For 7 scandium-doped crystals, the following table gives the change in volume per atom, substitution energy and distance to the site's neighbours as calculated with HSE06 in the unnamed plane-wave code.

| crystal | crystal structure | defect | change in volume (%) | substitution energy (eV) | mean distance to neighbours (Å) |
|---|---|---|---|---|---|
| CaMoO4 | I4_1/a | Sc-doped, cell of 48 atoms | −3.0 | 0.765 | 2.29 |
| YTaO4 | P2/c | Sc-doped, cell of 24 atoms | 0.5 | 0.734 | 2.38 |
| NbN | WC type | Sc-doped, cell of 36 atoms | 0.2 | 0.492 | 2.25 |
| Ca3As2P | P-62m | Sc-doped, cell of 36 atoms | −1.6 | 0.119 | 2.82 |
| Zr6In2Co | P-62m | Sc-doped, cell of 27 atoms | 0.3 | −0.304 | 3.24 |
| TaC | rock salt | Sc-doped, cell of 54 atoms | 0.2 | −1.088 | 2.25 |
| SrO2 | Cmcm | Sc-doped, cell of 48 atoms | −3.6 | −1.270 | 2.31 |

Sc-doped CaMoO4 has the highest substitution energy in the table, 0.765 eV, and Sc-doped SrO2 has the lowest, −1.270 eV. Across the table, the substitution energy gives no clear indication of the change in volume per atom.